The table lists lattice parameter a and band gap for 10 crystals with the cubic perovskite structure that contain oxygen, all computed with PBE in VASP 6.6.1.

| crystal | a (Å) | band gap (eV) |
|---|---|---|
| NaTaO3 | 3.9803 | 2.271 |
| LaTlO3 | 4.3082 | 0.000 |
| BaNbO3 | 4.1190 | 0.000 |
| YScO3 | 4.0179 | 2.359 |
| KTaO3 | 4.0285 | 2.108 |
| AlRuO3 | 3.7040 | 0.000 |
| RbTaO3 | 4.0694 | 2.016 |
| BiFeO3 | 3.8578 | 0.000 |
| VPbO3 | 3.9003 | 0.000 |
| LiTaO3 | 3.9612 | 2.326 |

In this set, the lattice parameter a shows no clear trend with the band gap. Down the group, the band gap goes down step by step (LiTaO3 2.326 eV, NaTaO3 2.271 eV, KTaO3 2.108 eV, RbTaO3 2.016 eV). Mean band gap: 2.180 eV for the 4 crystals that contain tantalum, 0.393 eV for the others.